## Calculated lattice parameter a and formation energy of crystals of space group P-4m2 that contain antimony

Using GPAW at the PBEsol level, I obtained the lattice parameter a and formation energy for 16 crystals of space group P-4m2 that contain antimony, as tabulated below.

```
crystal,a (Å),formation energy (eV/atom)
B2SbAs,3.53,0.2165
Ga2SbAs,4.18,-0.1904
Al2SbAs,4.19,-0.2458
Y2AgAuSb4,4.30,-0.7045
In2SbP,4.37,-0.1060
Ga3InSb4,4.39,-0.1091
Ga2BiSb,4.41,-0.0441
GaTlSb2,4.49,0.0291
AlTlSb2,4.51,0.0334
InNiSb2,4.52,0.0840
In4Sb3As,4.53,-0.1029
In3AgSb2Te2,4.57,-0.1474
Li4Ag2BiSb,4.70,-0.4225
InAu2Sn2Sb,4.70,-0.1296
K2AgBiSb2,4.90,-0.2221
Cs2AgBiSb2,5.20,-0.2581
```

B2SbAs shows the highest formation energy in the table, 0.2165 eV/atom, while Y2AgAuSb4 shows the lowest, −0.7045 eV/atom. No consistent trend links the formation energy to the lattice parameter a among these crystals. Along the series B2SbAs 0.2165 eV/atom, Al2SbAs −0.2458 eV/atom, Ga2SbAs −0.1904 eV/atom, the formation energy does not change in one direction throughout. I find a mean formation energy of −0.3509 eV/atom for the 5 crystals that contain silver, and of −0.0514 eV/atom for all others.